For 13 films with (11-20) faces, the surface energy and mean nearest-neighbour distance were computed at the SevenNet-l3i5 level with SevenNet. The values are given in the table.

```
crystal	crystal structure	film	surface energy (J/m²)	mean nearest-neighbour distance (Å)
ZrTe(11-20)	NiAs type	3.7 Å	0.75	2.96
CrMo3C2N2(11-20)	P-6m2	4.2 Å	2.30	2.00
Cd5Se4S(11-20)	R3m	6.5 Å	0.31	2.60
Ga2SbAs(11-20)	P3m1	4.2 Å	0.37	2.46
LaYO3(11-20)	P3m1	5.7 Å	1.07	2.22
MgZnSe2(11-20)	P3m1	4.1 Å	0.31	2.44
MgZnO2(11-20)	P3m1	9.8 Å	1.10	1.95
NbVC(11-20)	P3m1	6.0 Å	2.94	2.01
BaPtSb(11-20)	P-6m2	11.3 Å	0.50	2.87
AlGa2AsP2(11-20)	P3m1	5.9 Å	0.76	2.37
In2SbAs(11-20)	R3m	8.9 Å	0.30	2.73
BP(11-20)	R-3m	8.1 Å	1.62	1.83
In2CO(11-20)	P3m1	5.5 Å	0.99	2.14
```

Across the table, the mean nearest-neighbour distance mostly decreased where the surface energy increased. One deviation concerned ZrTe(11-20) and MgZnSe2(11-20). Although ZrTe(11-20) had the higher surface energy, with 0.75 J/m² against 0.31 J/m², its mean nearest-neighbour distance (2.96 Å) was larger than that of MgZnSe2(11-20) (2.44 Å).